Below are band gaps for 7 crystals that contain oxygen. The values were computed with PBEsol, using VASP. Structures: relaxed with PBE prior to these calculations. The mean atomic mass is not a calculated result. It follows from the formula.

```
crystal,structure,mean atomic mass (u),band gap (eV)
Hg2Os2O7,Fd-3m,81.2,0.0
Tl2Cd2CuO6,I4/mmm,72.1,0.0
TiRuPb2O6,P4/mmm,65.9,0.0
HfMoO5,I4mm,50.6,0.9
Zr3Hf3Ti2O16,C2,48.4,3.3
LaScAl2O6,P-3m1,33.4,3.4
SiO2,Pna2_1,20.0,5.6
```

The table shows a tendency toward a lower mean atomic mass in crystals with a larger band gap.